Overview of the calculated band gap and density of crystals that contain oxygen

The table reports band gap and density for 15 crystals that contain oxygen. These values were not measured but calculated, with LDA in Quantum ESPRESSO. Unlike the other quantities, the mean atomic mass was not calculated but derived from the formula.

| crystal | mean atomic mass (u) | band gap (eV) | density (g/cm³) |
|---|---|---|---|
| Li3ClO (Pm-3m) | 14.5 | 4.688 | 2.23 |
| CaTiO3 (cubic perovskite) | 27.2 | 1.909 | 4.11 |
| VOF (R-3) | 28.6 | 0.000 | 4.65 |
| NiO2 (P6_3mc) | 30.2 | 0.749 | 5.40 |
| NaSbO3 (cubic perovskite) | 38.5 | 0.000 | 5.45 |
| Sr3Ti2PbO9 (P-3m1) | 47.3 | 2.660 | 6.32 |
| BaSrZr2O6 (Amm2) | 50.3 | 3.271 | 5.95 |
| CdNiO2 (P3m1) | 50.8 | 0.000 | 6.60 |
| Y4MgP4O (P-43m) | 52.0 | 0.000 | 4.24 |
| Hf2SiSnO8 (I-4m2) | 52.6 | 3.601 | 7.52 |
| ZrHfO4 (P-4m2) | 55.6 | 4.207 | 8.64 |
| NaBiO3 (R3c) | 56.0 | 0.638 | 7.24 |
| La2Hf3Ag2O10 (I4/mmm) | 69.9 | 1.465 | 8.59 |
| BiClO (P4/nmm) | 86.8 | 2.543 | 8.13 |
| PbO (P4/nmm) | 111.6 | 1.046 | 9.80 |

- The density is highest for PbO (9.80 g/cm³) and lowest for Li3ClO (2.23 g/cm³).
- Crystals with a higher density tend to have a higher mean atomic mass as well.
- An exception to this tendency is provided by NaSbO3 and Y4MgP4O: NaSbO3 has the higher density of the two (5.45 g/cm³ against 4.24 g/cm³), yet its mean atomic mass (38.5 u) is lower than that of Y4MgP4O (52.0 u).
- The lower density of Y4MgP4O cannot be attributed to lighter atoms, since its atoms are heavier than those of NaSbO3. It arises instead from a larger volume per atom, 20.4 Å³ against 11.7 Å³.
- When the table is divided into the 3 crystals that contain hafnium and the others, mean densities of 8.25 g/cm³ and 5.84 g/cm³ are found, respectively.

It is generally found that volumes from LDA are slightly smaller than measured ones, which makes the densities slightly too high.